### How films with (0001) faces compare in work function, surface energy, density of states near the Fermi level and mean nearest-neighbour distance

Using r2SCAN as implemented in GPAW, we computed the work function, surface energy, density of states near the Fermi level and mean nearest-neighbour distance of 14 films with (0001) faces, and the table shows them side by side.

| crystal | crystal structure | film | work function (eV) | surface energy (J/m²) | DOS within 0.2 eV of the Fermi level (states/eV per atom) | mean nearest-neighbour distance (Å) |
|---|---|---|---|---|---|---|
| Cu2Sn3(0001) | P6_3/mmc | 12.6 Å | 4.316 | 0.7 | 0.47 | 2.6395 |
| Hf(0001) | hcp | 12.5 Å | 4.503 | 2.0 | 1.11 | 3.0366 |
| La(0001) | hcp | 8.9 Å | 3.139 | 0.8 | 2.15 | 3.7113 |
| Cu3Sn(0001) | P6_3/mmc | 4.2 Å | 4.445 | 1.0 | 0.51 | 2.5933 |
| NbSi2(0001) | P6_222 | 8.8 Å | 3.990 | 2.4 | 0.74 | 2.5711 |
| Li(0001) | hcp | 5.0 Å | 3.429 | 0.5 | 0.49 | 2.9562 |
| Zr(0001) | P6/mmm | 14.5 Å | 3.271 | 2.2 | 1.10 | 2.9847 |
| AgAu2(0001) | CdI2 type | 21.1 Å | 4.991 | 0.7 | 0.27 | 2.9043 |
| Ga(0001) | R-3m | 12.3 Å | 4.599 | 0.9 | 0.43 | 2.6255 |
| Al(0001) | P6_3/mmc | 11.6 Å | 4.160 | 0.9 | 0.46 | 2.8220 |
| Ge(0001) | hcp | 10.0 Å | 4.427 | 0.2 | 0.35 | 2.8025 |
| Cu(0001) | hcp | 10.3 Å | 4.817 | 1.6 | 0.34 | 2.5318 |
| WMo2(0001) | CdI2 type | 5.4 Å | 3.927 | 3.3 | 1.02 | 2.5262 |
| Ag(0001) | hcp | 9.5 Å | 4.457 | 0.9 | 0.28 | 2.8882 |

At the top stands La(0001), whose density of states near the Fermi level of 2.15 states/eV per atom is the highest in the table. At the other end lies AgAu2(0001), at 0.27 states/eV per atom. As a rule, though not without exceptions, the work function is smaller where the density of states near the Fermi level is higher.

Hf(0001) and Li(0001) do not fit the pattern. The density of states near the Fermi level of Hf(0001), 1.11 states/eV per atom, is higher than that of Li(0001), 0.49 states/eV per atom, but its work function is larger: 4.503 eV versus 3.429 eV. Compare Hf(0001) and Zr(0001): nearly equal in density of states near the Fermi level (1.11 states/eV per atom and 1.10 states/eV per atom), they differ clearly in work function (4.503 eV and 3.271 eV).